Results for films with (11-20) faces: surface energy, minimum direct gap and ionisation energy

For 17 films with (11-20) faces, the surface energy, minimum direct gap and ionisation energy were calculated with PBEsol, using VASP, and are collected in the table below.

<table>
<tr><th>crystal</th><th>crystal structure</th><th>film</th><th>surface energy (J/m²)</th><th>minimum direct gap (eV)</th><th>ionisation energy (eV)</th></tr>
<tr><td>SnPbTe2(11-20)</td><td>R-3m</td><td>4.5 Å</td><td>0.260</td><td>0.91</td><td>4.54</td></tr>
<tr><td>In5As3N2(11-20)</td><td>R3m</td><td>4.0 Å</td><td>0.329</td><td>1.40</td><td>5.26</td></tr>
<tr><td>InBAs2(11-20)</td><td>P3m1</td><td>3.8 Å</td><td>0.196</td><td>0.90</td><td>5.21</td></tr>
<tr><td>AlAgS2(11-20)</td><td>P3m1</td><td>12.2 Å</td><td>0.420</td><td>1.50</td><td>5.81</td></tr>
<tr><td>Pb5TeSe2S2(11-20)</td><td>R-3m</td><td>4.3 Å</td><td>0.261</td><td>1.51</td><td>4.75</td></tr>
<tr><td>AlN(11-20)</td><td>wurtzite</td><td>9.4 Å</td><td>2.428</td><td>3.01</td><td>5.90</td></tr>
<tr><td>ZnSiBiAs(11-20)</td><td>R3m</td><td>8.3 Å</td><td>0.579</td><td>0.55</td><td>4.63</td></tr>
<tr><td>LiNbO3(11-20)</td><td>R-3</td><td>5.2 Å</td><td>0.585</td><td>3.72</td><td>7.15</td></tr>
<tr><td>Zn3SeS2(11-20)</td><td>P3m1</td><td>3.9 Å</td><td>0.376</td><td>2.71</td><td>5.98</td></tr>
<tr><td>K4ZnAsP(11-20)</td><td>R3m</td><td>14.1 Å</td><td>0.317</td><td>0.48</td><td>2.87</td></tr>
<tr><td>ZnCd2HgO4(11-20)</td><td>P3m1</td><td>3.5 Å</td><td>0.405</td><td>1.45</td><td>5.50</td></tr>
<tr><td>CsLuS2(11-20)</td><td>P6_3/mmc</td><td>5.9 Å</td><td>0.653</td><td>1.85</td><td>3.84</td></tr>
<tr><td>Ga3As2N(11-20)</td><td>P3m1</td><td>3.7 Å</td><td>0.260</td><td>2.15</td><td>5.55</td></tr>
<tr><td>Al2InAs3(11-20)</td><td>P3m1</td><td>4.1 Å</td><td>0.571</td><td>1.88</td><td>5.49</td></tr>
<tr><td>Ga3In2SbAs4(11-20)</td><td>R3m</td><td>8.4 Å</td><td>0.530</td><td>0.97</td><td>4.87</td></tr>
<tr><td>Na4TlBrCl4(11-20)</td><td>R-3m</td><td>4.1 Å</td><td>0.218</td><td>4.21</td><td>6.32</td></tr>
<tr><td>GaAgO2(11-20)</td><td>R-3m</td><td>6.0 Å</td><td>0.974</td><td>0.87</td><td>5.43</td></tr>
</table>

- The largest minimum direct gap belongs to Na4TlBrCl4(11-20), at 4.21 eV. The smallest minimum direct gap belongs to K4ZnAsP(11-20), at 0.48 eV.
- Crystals with a higher ionisation energy tend to have a larger minimum direct gap as well, though not without exception.
- Not every pair follows the tendency. GaAgO2(11-20) has the higher ionisation energy (5.43 eV, compared with 3.84 eV for CsLuS2(11-20)), yet its minimum direct gap is smaller (0.87 eV, compared with 1.85 eV).
- Compare AlAgS2(11-20) and AlN(11-20). With an ionisation energy of 5.81 eV and 5.90 eV, they are almost alike in this respect, yet the minimum direct gap is 1.50 eV for AlAgS2(11-20) and 3.01 eV for AlN(11-20).